**Crystals that contain aluminium compared by density and longitudinal speed of sound**

Each row is one of 14 crystals that contain aluminium, with its calculated density and longitudinal speed of sound. The method was PBEsol, and the program was the unnamed code. Not every crystal here is known to be makeable. Calculations of this kind cannot tell, and some exist only on paper.

| crystal | structure | density (g/cm³) | longitudinal speed of sound (km/s) |
|---|---|---|---|
| AlCuPt2 | I-4m2 | 14.4 | 4.4 |
| Al2Ni3Pt3 | Fmmm | 13.2 | 5.2 |
| Al2WMo5 | P-4m2 | 10.0 | 6.5 |
| ScAlBi2O6 | P4/mmm | 8.3 | 6.1 |
| AlNiRh | P3m1 | 8.3 | 6.2 |
| Al3NiCu2 | P-3m1 | 5.9 | 6.2 |
| Al2GaIn2N5 | R3m | 5.6 | 6.9 |
| AlGa4Sb5 | I-4m2 | 5.3 | 4.2 |
| ZnAlSeN | R3m | 5.0 | 5.9 |
| Al2Ga3InAs6 | C222 | 4.9 | 4.9 |
| Al4GaN5 | R-3m | 4.8 | 10.5 |
| Sc3AlO6 | R3 | 4.0 | 8.9 |
| Al7As6P | R3m | 3.5 | 6.0 |
| AlGaS5 | I-4 | 3.0 | 4.7 |

No crystal in the table exceeds AlCuPt2 in density, at 14.4 g/cm³. None falls below AlGaS5, at 3.0 g/cm³. In this table the longitudinal speed of sound neither rises nor falls with the density in any clear way. Of the crystals, 5 contain gallium. Their mean density is 4.7 g/cm³, against 8.1 g/cm³ for the others.